### Calculated formation energy, effective electron mass, volume per atom and band gap for crystals of space group P3m1

For 7 crystals of space group P3m1, the table gives the formation energy, effective electron mass, volume per atom and band gap as calculated with WC in SIESTA 5.4.2.

| crystal | formation energy (eV/atom) | electron mass (mₑ) | volume per atom (Å³) | band gap (eV) |
|---|---|---|---|---|
| LaY2ScO6 | -3.70 | 1.213 | 13.41 | 3.54 |
| MgZnCdS3 | -0.96 | 0.178 | 22.50 | 1.79 |
| MgZn2CdS4 | -0.92 | 0.173 | 21.77 | 1.72 |
| MgZnCdSe3 | -0.79 | 0.110 | 25.96 | 1.14 |
| Zn3CdSeS3 | -0.70 | 0.131 | 21.61 | 0.81 |
| MgZnCdTe3 | -0.46 | 0.100 | 32.31 | 1.12 |
| BeCdNCl | -0.39 | 0.202 | 17.02 | 0.57 |

For the effective electron mass, the extremes are LaY2ScO6 at 1.213 mₑ and MgZnCdTe3 at 0.100 mₑ. In most cases, a crystal with a larger volume per atom has a smaller effective electron mass.

MgZnCdS3 goes against this tendency. Its volume per atom is larger than that of Zn3CdSeS3 (22.50 Å³ against 21.61 Å³), yet its effective electron mass, 0.178 mₑ, is larger than the 0.131 mₑ of Zn3CdSeS3. Averaged over the 4 crystals that contain magnesium, the effective electron mass is 0.140 mₑ, compared with 0.515 mₑ for the rest. The series MgZnCdS3 0.178 mₑ, MgZnCdSe3 0.110 mₑ, MgZnCdTe3 0.100 mₑ replaces one element by the next in its group, and each step lowers the effective electron mass.